Crystals of space group R3m that contain nitrogen and their calculated elastic constant C12, mean nearest-neighbour distance and minimum optical phonon frequency

In a series of CP2K calculations with LDA, the elastic constant C12, mean nearest-neighbour distance and minimum optical phonon frequency were determined for 7 crystals of space group R3m that contain nitrogen, and the table summarizes the outcome. The mean atomic mass listed for each crystal follows from its formula alone and does not come from the calculations.

| crystal | mean atomic mass (u) | C12 (GPa) | mean nearest-neighbour distance (Å) | min. optical phonon at Γ (cm⁻¹) |
|---|---|---|---|---|
| BN | 12 | 205.10 | 1.4377 | 750.33 |
| GaBN2 | 27 | 179.34 | 1.6405 | 264.11 |
| AlAsPN | 37 | 122.58 | 2.0619 | 121.05 |
| AlSbPN | 48 | 98.98 | 2.1159 | 114.43 |
| B2PN | 17 | 94.67 | 1.6726 | 300.41 |
| AlGaPN | 35 | 73.75 | 2.0160 | 119.62 |
| AlInSbN | 69 | 60.42 | 2.1347 | 67.08 |

Of all the crystals listed, BN shows the highest elastic constant C12 (205.10 GPa) and AlInSbN the lowest (60.42 GPa). A general tendency emerges from the data, in that a higher minimum optical phonon frequency is usually found in crystals with a higher elastic constant C12. An exception to the trend appears when AlAsPN is compared with B2PN. The elastic constant C12 of AlAsPN, 122.58 GPa, is higher than that of B2PN, 94.67 GPa, and still its minimum optical phonon frequency is lower, 121.05 cm⁻¹ against 300.41 cm⁻¹.